The table below contains 8 films with (10-10) faces, together with their minimum direct gap, ionisation energy and electron affinity as calculated in SIESTA with AM05. All calculations use crystal structures that had previously been relaxed with PBEsol.

<table>
<tr><th>crystal</th><th>crystal structure</th><th>film</th><th>minimum direct gap (eV)</th><th>ionisation energy (eV)</th><th>electron affinity (eV)</th></tr>
<tr><td>AlAs(10-10)</td><td>wurtzite</td><td>10.4 Å</td><td>1.70</td><td>5.21</td><td>3.628</td></tr>
<tr><td>Ga3AsP2(10-10)</td><td>–</td><td>10 Å, As at the surface</td><td>1.22</td><td>4.66</td><td>3.655</td></tr>
<tr><td>In6SbAs3P2(10-10)</td><td>P31m</td><td>12.9 Å</td><td>0.99</td><td>4.84</td><td>3.848</td></tr>
<tr><td>Ga3P2N(10-10)</td><td>–</td><td>10 Å, N at the surface</td><td>0.87</td><td>4.91</td><td>4.046</td></tr>
<tr><td>BP(10-10)</td><td>wurtzite</td><td>8.3 Å</td><td>1.70</td><td>4.94</td><td>4.296</td></tr>
<tr><td>SiGe(10-10)</td><td>wurtzite</td><td>16.9 Å, H-capped</td><td>0.70</td><td>4.15</td><td>3.444</td></tr>
<tr><td>BeO(10-10)</td><td>wurtzite</td><td>4.7 Å</td><td>5.97</td><td>7.41</td><td>1.439</td></tr>
<tr><td>AlP(10-10)</td><td>wurtzite</td><td>6.7 Å</td><td>2.08</td><td>5.55</td><td>3.772</td></tr>
</table>

Crystals with a higher ionisation energy tend to have a larger minimum direct gap as well. An exception is found in Ga3P2N(10-10) and Ga3AsP2(10-10): although the ionisation energy of Ga3P2N(10-10) is higher (4.91 eV against 4.66 eV), its minimum direct gap is smaller than that of Ga3AsP2(10-10) (0.87 eV against 1.22 eV). The largest minimum direct gap in the table belongs to BeO(10-10), at 5.97 eV, and the smallest to SiGe(10-10), at 0.70 eV.